Values of band gaps were computed with TPSS in VASP for 14 crystals that contain oxygen. They are listed below. The geometries were taken from earlier relaxations with PBE. Unlike the other columns, the mean atomic mass is not calculated but taken from the formula. Calculations of this kind do not show whether all of these crystals can be made. Some of them exist only on paper.

| crystal | band gap (eV) | mean atomic mass (u) |
|---|---|---|
| Sr2TiRuO6 (P4/mmm) | 0.00 | 42.0 |
| MoO2 (P4_2/mnm) | 0.00 | 42.6 |
| In3Ag5O4 (Cmmm) | 0.00 | 79.0 |
| CuO (rock salt) | 0.00 | 39.8 |
| HfWO4 (P2_1) | 0.00 | 71.1 |
| SrRuO3 (cubic perovskite) | 0.00 | 47.3 |
| SrSn2PbO6 (Amm2) | 1.49 | 62.8 |
| Sr2TiSnO6 (P4/mbm) | 2.06 | 43.8 |
| SnO2 (P6_222) | 2.09 | 50.2 |
| WSnO5 (I4mm) | 2.15 | 54.6 |
| Mg2HfSn2O8 (C2/m) | 2.36 | 45.6 |
| CaMgO2 (P4/mmm) | 3.24 | 24.1 |
| HfTiO4 (Pmn2_1) | 3.50 | 48.4 |
| Cs2Li2SiO4 (P-1) | 4.06 | 41.3 |

No clear relation between the band gap and the mean atomic mass can be seen in this table.